Computed effective electron mass and volume per atom of crystals of four elements

I calculated the effective electron mass and volume per atom of 17 crystals of four elements with PBE in VASP. The results are in the table.

| crystal | structure | electron mass (mₑ) | volume per atom (Å³) |
|---|---|---|---|
| CdNiSi2O6 | C2/c | 2.93 | 11.47 |
| NaLiMn2O4 | P2/m | 1.86 | 10.52 |
| LaLuCu2O4 | C2/m | 0.72 | 16.44 |
| CsLiSO | P3m1 | 0.67 | 26.30 |
| BaZr2PbO6 | Cmmm | 0.61 | 14.87 |
| LiZnAlF6 | P-31c | 0.58 | 10.52 |
| Y2SiGeO7 | Cm | 0.49 | 13.89 |
| PbBiSbO6 | P312 | 0.44 | 15.98 |
| Ca2ZrSnO6 | Pmm2 | 0.41 | 14.13 |
| NaPb2BiO6 | P4mm | 0.30 | 16.82 |
| AlGaCdS4 | P2 | 0.24 | 23.40 |
| Al6SbAs4P | R3 | 0.14 | 24.05 |
| MgZn2CdSe4 | Pm | 0.11 | 25.86 |
| Zn3CdTe3S | Pm | 0.09 | 28.54 |
| Al2In3AsP4 | Cm | 0.09 | 24.58 |
| Mg2Zn5CdTe8 | R3m | 0.09 | 31.55 |
| NaCaIn3P4 | P-43m | 0.07 | 27.05 |

In most cases, the crystal with the larger effective electron mass has the smaller volume per atom. Not every pair follows the tendency. CsLiSO has a larger effective electron mass than Ca2ZrSnO6 (0.67 mₑ against 0.41 mₑ), yet its volume per atom of 26.30 Å³ is larger than the 14.13 Å³ of Ca2ZrSnO6. Split the table by whether the crystals contain oxygen: the 9 that do average 15.60 Å³ in volume per atom, the others 24.44 Å³.